Gap between filled and empty levels and maximum atomic spin moment in point defects in crystals that contain hafnium, calculated values

The table lists gap between filled and empty levels and maximum atomic spin moment for 11 point defects in crystals that contain hafnium. All values were calculated with mBJ in VASP. The crystal structures come from an earlier relaxation with r2SCAN.

| crystal | crystal structure | defect | gap between filled and empty levels (eV) | max. spin moment of an atom (μB) |
|---|---|---|---|---|
| ZrHfGe2O8 | P422 | Y-doped, cell of 48 atoms | 0.00 | 0.051 |
| Ba2HfTiO6 | Fm-3m | Ga-doped, cell of 40 atoms | 0.00 | 0.084 |
| Hf2SiGeO8 | I-4 | In-doped, cell of 24 atoms | 0.00 | 0.165 |
| HfSiO4 | I4_1/amd | 25% Al | 0.14 | 0.216 |
| ZrHfTi2O8 | Imm2 | 25% Al | 0.06 | 0.338 |
| Hf3SnO8 | Immm | Al-doped, cell of 24 atoms | 0.04 | 0.352 |
| HfGeO4 | I4_1/a | P-doped, cell of 24 atoms | 2.32 | 0.363 |
| HfSnO4 | Pmn2_1 | 12.5% N | 3.58 | 0.597 |
| Zr2HfTiO8 | I-42m | Zr vacancy, cell of 23 atoms | 0.26 | 0.756 |
| Mg4HfTiO8 | P222_1 | Mg vacancy (site 2 of 3), cell of 27 atoms | 1.27 | 0.759 |
| HfVO4 | Pmn2_1 | V-on-Hf antisite, cell of 24 atoms | 0.66 | 1.633 |

A larger maximum atomic spin moment mostly goes with a larger gap between filled and empty levels in this table. The V-on-Hf antisite in HfVO4 goes against this: its maximum atomic spin moment is larger than that of HfSnO4 with 12.5% N (1.633 μB against 0.597 μB), yet its gap between filled and empty levels is smaller (0.66 eV against 3.58 eV).